**Gap between filled and empty levels and substitution energy of germanium-doped crystals**

Values of gap between filled and empty levels and substitution energy for 16 germanium-doped crystals. They were calculated in VASP 6.6.1 with HSE06.

```
crystal	crystal structure	defect	gap between filled and empty levels (eV)	substitution energy (eV)
Zn2Si2As3P	C2	Ge-doped, cell of 32 atoms	0.00	1.86
B	R-3m	Ge-doped, cell of 48 atoms	0.00	4.88
Cu2HgSiTe4	I-42m	Ge-doped, cell of 40 atoms	0.84	0.06
ZrZnN2	P3m1	Ge-doped, cell of 36 atoms	0.96	4.36
LiTaO3	R3c	Ge-doped, cell of 40 atoms	1.33	9.71
MgSiN2	Pna2_1	Ge-doped, cell of 32 atoms	1.33	7.13
ZnSe	wurtzite	Ge-doped, cell of 36 atoms	1.45	2.36
ZrO2	P2_1/c	Ge-doped, cell of 24 atoms	1.74	10.03
ZnS	P6_3mc	Ge-doped, cell of 32 atoms	1.74	2.77
BaTiO3	R3m	Ge-doped, cell of 35 atoms	1.78	9.65
MgSe	zinc blende	Ge-doped, cell of 54 atoms	2.14	3.28
ScSiSe3	–	Ge-doped, sheet, cell of 40 atoms	2.21	0.52
SiC	P3m1	Ge-doped, cell of 70 atoms	2.26	4.60
ZnCN2	I-42d	Ge-doped, cell of 32 atoms	3.80	3.40
SiS2	I-42d	Ge-doped, cell of 48 atoms	4.17	0.98
SiN2	Pa-3	Ge-doped, cell of 24 atoms	5.98	2.74
```

Compare Ge-doped ZnS with Ge-doped SiN2. Substitution energy: 2.77 eV and 2.74 eV, nearly the same. Gap between filled and empty levels: 1.74 eV and 5.98 eV, clearly different. In this table, substitution energy and gap between filled and empty levels show no clear relation. Crystals that contain nitrogen number 4. On average their gap between filled and empty levels is 3.02 eV. For the remaining crystals it is 1.64 eV. Neutral defects only. Atoms added or removed come from or go to the pure elements.